### Outward shift of the neighbours, maximum shift of a host atom and defect formation energy across a set of point defects in crystals that contain oxygen

We start from 9 point defects in crystals that contain oxygen. For each of them the table gives the outward shift of the neighbours, maximum shift of a host atom and defect formation energy, calculated at the PET-OMat-S+D3(BJ) level with UPET.

```
crystal       crystal structure                                             defect  mean outward shift of neighbours (Å)  max. shift of a host atom (Å)  defect formation energy (eV)
La2O3                     P-3m1          O vacancy (6-fold site), cell of 29 atoms                                   0.0                           0.04                          0.69
GaInCu2O4                  Pmma  Ga-on-Cu antisite (site 2 of 2), cell of 32 atoms                                   0.0                           0.11                         -0.02
Ba2ZrTiO6                 Fm-3m                Ti-on-Zr antisite, cell of 40 atoms                                  -0.1                           0.15                          1.06
CdSnO3                      R32                Sn-on-Cd antisite, cell of 30 atoms                                  -0.1                           0.23                          0.29
Al4GeO8                    C2/m         Al vacancy (4-fold site), cell of 25 atoms                                   0.1                           0.24                         12.13
Al2GaInO6                    R3         Al vacancy (site 1 of 2), cell of 39 atoms                                   0.2                           0.25                         12.19
NaLiTa2O6                    R3                       Na vacancy, cell of 39 atoms                                   0.0                           0.39                          4.10
HfZn2SnO6                    R3                       Hf vacancy, cell of 39 atoms                                   0.1                           0.48                         16.11
Cu3BiSe2ClO8               Pmmn         Cu vacancy (site 1 of 2), cell of 29 atoms                                   0.2                           0.66                          1.53
```

Compare the defect formation energy with the maximum shift of a host atom: where one is higher, the other is usually larger too. Compare the Al vacancy in Al2GaInO6 with the Cu vacancy in Cu3BiSe2ClO8. Although the Al vacancy in Al2GaInO6 has the higher defect formation energy of the two (12.19 eV against 1.53 eV), its maximum shift of a host atom of 0.25 Å is smaller than the 0.66 Å of the Cu vacancy in Cu3BiSe2ClO8. The defect formation energy is highest for the Hf vacancy in HfZn2SnO6, at 16.11 eV, and lowest for the Ga-on-Cu antisite in GaInCu2O4, at -0.02 eV.

We treat the defects as neutral, and the defect energies are given for exchange of atoms with the pure elements.